## Crystals of space group P2/m that contain bromine: lattice parameter b and mean nearest-neighbour distance

We calculated the lattice parameter b and mean nearest-neighbour distance of 10 crystals of space group P2/m that contain bromine. The method was PBEsol, and the program was VASP 6.6.1. The mean atomic mass in the table comes from the formula alone. No calculation was needed for it.

```
crystal        b (Å)  mean atomic mass (u)  mean nearest-neighbour distance (Å)
CaBrCl        4.2224                    52                                2.769
GaCdSe2Br     3.6831                    84                                2.601
NaMgHBr2      3.7622                    42                                2.467
SrCaBrN       3.7866                    55                                2.657
LiMgHBr2      3.6984                    38                                2.326
SnPbPBr       4.1771                   109                                2.908
GaHgSe2Br     3.6992                   102                                2.620
Sn2Pb2P2BrCl  4.1624                   104                                2.892
BaSrBrN       3.9897                    80                                2.840
MnGaSe2Br     3.6383                    73                                2.541
```

In this table, lattice parameter b and mean nearest-neighbour distance mostly rise together. A few crystals may depart from this. CaBrCl and Sn2Pb2P2BrCl run against this trend. CaBrCl has the larger lattice parameter b (4.2224 Å against 4.1624 Å). Yet its mean nearest-neighbour distance is smaller, at 2.769 Å against 2.892 Å.

The lattice parameter b of CaBrCl is the largest in this set, at 4.2224 Å. At the other end, MnGaSe2Br has a lattice parameter b of 3.6383 Å. The 3 crystals that contain selenium have a mean lattice parameter b of 3.6735 Å. For the others, the mean is 3.9713 Å.